For 7 crystals that contain indium, density, minimum direct gap and volume per atom were calculated with HSE06, using the unnamed plane-wave code. The table gives the results. No calculation went into the mean atomic mass. It is taken from the formula.

| crystal | density (g/cm³) | minimum direct gap (eV) | volume per atom (Å³) | mean atomic mass (u) |
|---|---|---|---|---|
| ScInB2O6 (R-3) | 4.50 | 6.301 | 10.2 | 27.7 |
| La2ScInO6 (P2_1/c) | 6.50 | 5.243 | 13.6 | 53.4 |
| InN (zinc blende) | 6.92 | 0.532 | 15.5 | 64.4 |
| AlIn2AsP2 (Cm) | 4.42 | 1.706 | 24.6 | 65.6 |
| In4AsP3 (R3m) | 4.94 | 1.007 | 26.4 | 78.4 |
| In6SbAsP4 (C222) | 5.07 | 0.774 | 27.6 | 84.1 |
| InAs (zinc blende) | 5.53 | 0.404 | 28.5 | 94.9 |

InAs has the largest volume per atom in the table, 28.5 Å³. ScInB2O6 has the smallest, 10.2 Å³. Sorted by volume per atom, the crystals stand in exactly the same order as sorted by mean atomic mass. Mean volume per atom: 26.8 Å³ for the 4 crystals that contain arsenic, 13.1 Å³ for the others.